# Table of band gaps for crystals of space group C2/m

The table below lists band gaps for 9 crystals of space group C2/m, calculated with PBE in Quantum ESPRESSO 7.5. Before the calculations, each structure was relaxed with PBEsol. Mean atomic mass is taken from the formula and is not an output of the calculations.

| crystal | mean atomic mass (u) | band gap (eV) |
|---|---|---|
| Nb2Se5 | 82.95 | 0.000 |
| Y2Hf2O7 | 58.80 | 4.495 |
| Sr2TaAlO6 | 47.92 | 3.740 |
| Al6Ni5Pd | 46.81 | 0.000 |
| NbInO4 | 45.29 | 3.591 |
| Al4Ni3 | 40.57 | 0.000 |
| Y2Ge2O7 | 39.55 | 4.155 |
| NbGaO4 | 37.77 | 3.631 |
| NbAlO4 | 30.65 | 3.612 |

Down the group, band gap does not change in one direction: NbAlO4 3.612 eV, NbGaO4 3.631 eV, NbInO4 3.591 eV. Knowing band gap gives no clear indication of mean atomic mass for these crystals. Of the crystals, 6 contain oxygen. Their band gap averages 3.871 eV, against 0.000 eV for the remainder.